Here 8 crystals that contain titanium are listed with minimum direct gaps. These values were calculated in the unnamed code with HSE06. The crystal structures had been relaxed beforehand with PBEsol. The mean atomic mass is taken from the formula, not from the calculations.

```
crystal             minimum direct gap (eV)  mean atomic mass (u)
Ba2TiSnO6 (Pmm2)                      4.191                 53.72
HfTiSiSnO8 (I-4m2)                    4.453                 41.76
Zr2Hf2TiO10 (R-3m)                    3.718                 49.82
Ti2SnO6 (C222)                        5.229                 34.49
TiSiGeSnO8 (Imm2)                     3.780                 32.94
ZrTiGe2O6 (I4mm)                      3.794                 38.03
SrSc2TiO6 (Pmc2_1)                    3.922                 32.14
Ti2GeSnO6 (P4/mmm)                    2.446                 38.31
```

The minimum direct gap ranges from 2.446 eV for Ti2GeSnO6 to 5.229 eV for Ti2SnO6. In this table the minimum direct gap and the mean atomic mass show no clear relation. Compare Zr2Hf2TiO10 and TiSiGeSnO8. Their minimum direct gap is almost equal: 3.718 eV and 3.780 eV. Their mean atomic mass is not: 49.82 u and 32.94 u.